# Crystals that contain selenium: density of states at the Fermi level and Fermi velocity

For this exercise I calculated the density of states at the Fermi level and Fermi velocity of 7 crystals that contain selenium with PBE, running FLEUR, and collected the results in the table below. All calculations start from structures relaxed with another method, PBEsol. The formula alone fixes the mean atomic mass, so this column does not depend on the calculations.

```
crystal,mean atomic mass (u),DOS at the Fermi level (states/eV per atom),mean Fermi velocity (×10⁵ m/s)
LuSe (rock salt),126.97,0.48,8.86
LuSe (zinc blende),126.97,0.51,6.01
MoSe3 (ReO3 type),83.22,0.81,5.70
LuSe (NiAs type),126.97,0.72,4.32
LuSe (wurtzite),126.97,1.42,2.52
NaVSe2 (R-3m),57.97,1.56,0.99
LiVSe2 (R-3m),53.96,1.46,0.88
```

No crystal in the table has a Fermi velocity above that of LuSe (rock salt) (8.86 ×10⁵ m/s) or below that of LiVSe2 (0.88 ×10⁵ m/s). A higher Fermi velocity tends to come with a lower density of states at the Fermi level here, although the pattern is not strict. There are exceptions, such as MoSe3 and LuSe (NiAs type): MoSe3 has the higher Fermi velocity (5.70 ×10⁵ m/s against 4.32 ×10⁵ m/s), yet its density of states at the Fermi level is higher (0.81 states/eV per atom against 0.72 states/eV per atom). A mean Fermi velocity of 5.43 ×10⁵ m/s holds for the 4 crystals that contain lutetium, and one of 2.52 ×10⁵ m/s for all others.